**A table of calculated elastic constant C12 and Poisson's ratio for crystals of three elements**

The table lists the elastic constant C12 and Poisson's ratio of 7 crystals of three elements, calculated with PBEsol in the unnamed code.

| crystal | C12 (GPa) | Poisson's ratio |
|---|---|---|
| NbAl2Ru3 (P4/mmm) | 135.2 | 0.29 |
| Zr2NbSi2 (P4/mbm) | 88.8 | 0.22 |
| Nb5Cr4W (P4/mmm) | 147.4 | 0.37 |
| Nb2Al3Pt (P6_3/mmc) | 85.1 | 0.25 |
| CoPtF6 (R-3) | 4.9 | 0.21 |
| Cs3NbO8 (I-42m) | 22.4 | 0.33 |
| Ta3Co2Cu (P4/mmm) | 163.1 | 0.37 |

Among these crystals, the elastic constant C12 was highest for Ta3Co2Cu, with 163.1 GPa, and lowest for CoPtF6, with 4.9 GPa. Across the table, the Poisson's ratio and the elastic constant C12 mostly increased together. The comparison of Cs3NbO8 with Zr2NbSi2 ran counter to this: a Poisson's ratio of 0.33 against 0.22 came with an elastic constant C12 of 22.4 GPa against 88.8 GPa, so the elastic constant C12 of Cs3NbO8 was lower.